This page gives calculated density, volume per atom and minimum direct gap for 16 crystals of space group P-6m2. The calculations were done in tblite 0.8.0 at the GFN1-xTB level.

| crystal | density (g/cm³) | volume per atom (Å³) | minimum direct gap (eV) |
|---|---|---|---|
| ZrW3S8 | 6.9 | 18.1 | 0.518 |
| AlB7N8 | 2.2 | 10.3 | 2.317 |
| GaB3P2N2 | 2.9 | 13.5 | 0.294 |
| BAs | 4.1 | 17.3 | 0.485 |
| BP | 2.2 | 15.9 | 0.733 |
| BN | 2.2 | 9.2 | 3.972 |
| HfW3S8 | 7.5 | 18.1 | 0.502 |
| HfW3Se4S4 | 8.6 | 18.9 | 0.577 |
| W3MoSe8 | 9.3 | 19.0 | 1.300 |
| SiGe | 3.6 | 23.2 | 1.180 |
| B2PN | 2.1 | 13.0 | 0.737 |
| ScB7P8 | 2.5 | 15.5 | 0.399 |
| WMo3Se8 | 7.7 | 19.7 | 1.150 |
| WMoSe2S2 | 7.6 | 18.2 | 1.420 |
| W3MoS8 | 7.3 | 17.1 | 1.075 |
| WMoSe4 | 8.5 | 19.3 | 1.284 |

Of all crystals in the table, SiGe has the largest volume per atom (23.2 Å³) and BN the smallest volume per atom (9.2 Å³). On the whole, the volume per atom and the density go up together: a larger volume per atom tends to come with a higher density.

SiGe and WMoSe2S2 do not follow this. The volume per atom of SiGe is larger (23.2 Å³ versus 18.2 Å³), but its density of 3.6 g/cm³ is lower than the 7.6 g/cm³ of WMoSe2S2. Keep in mind that density is just mean atomic mass over volume per atom. Using u and Å³, the conversion factor to g/cm³ is 1.6605. Compare BAs and W3MoS8. Their volumes per atom are close, 17.3 Å³ and 17.1 Å³, while their densities are clearly apart, 4.1 g/cm³ and 7.3 g/cm³.